Table of crystals that contain yttrium with their computed formation energy and maximum atomic spin moment

The table below lists 7 crystals that contain yttrium with their formation energy and maximum atomic spin moment. All of these values come from PBE+U calculations run in VASP 6.6.1.

```
crystal,formation energy (eV/atom),max. spin moment of an atom (μB)
EuY2Ni (Pnma),-0.120,6.77
YMn6NiO12 (C2/m),-2.124,4.05
Ba2YFe4O8 (Cmmm),-2.330,4.04
YV3ZnO8 (Cc),-2.694,1.85
Ba3YNiO6 (R-3c),-2.786,1.55
GdYFe2O6 (Pmc2_1),-2.861,6.84
Ba3YFeO6 (R-3c),-2.958,4.23
```

In this table there is no clear connection between the formation energy and the maximum atomic spin moment. The maximum atomic spin moment is largest for GdYFe2O6 (6.84 μB) and smallest for Ba3YNiO6 (1.55 μB).